**Crystals that contain palladium, with calculated density and volume per atom**

For 11 crystals that contain palladium we calculated the density and volume per atom with r2SCAN, using VASP 6.6.1, and collected the results in the table below. No calculation went into the mean atomic mass. It is derived from the formula of each crystal.

```
crystal,structure,mean atomic mass (u),density (g/cm³),volume per atom (Å³)
Fe3Co2Pd,P-3m1,65.3,8.800,12.323
Pd2Sb2PI,P2_1,102.4,7.559,22.489
NiPdRu2Si8,P2/m,49.3,5.592,14.647
CaPd2Ge2,I4/mmm,79.6,7.050,18.759
CaPd2Si2,I4/mmm,61.8,5.900,17.398
InPd,WC type,110.6,10.036,18.303
Pd3Mo2,Cmcm,102.2,11.320,14.996
PdPtSe4,Pca2_1,102.9,8.561,19.959
Hg2Pd3PtTe6,C2/m,140.1,9.196,25.297
PdPt3Si8,C2/m,76.4,7.948,15.955
ZrPd4Si,P-6,90.8,9.664,15.608
```

Hg2Pd3PtTe6 has the largest volume per atom in the table, at 25.297 Å³. The smallest volume per atom belongs to Fe3Co2Pd, at 12.323 Å³. As a rule, the volume per atom is larger where the mean atomic mass is higher. This is a tendency, not a strict law.

Compare Pd3Mo2 with CaPd2Si2. Although Pd3Mo2 has the higher mean atomic mass (102.2 u, against 61.8 u), its volume per atom of 14.996 Å³ is smaller than the 17.398 Å³ of CaPd2Si2. On average, the volume per atom is 20.404 Å³ for the 3 crystals that contain platinum, and 16.815 Å³ for the rest.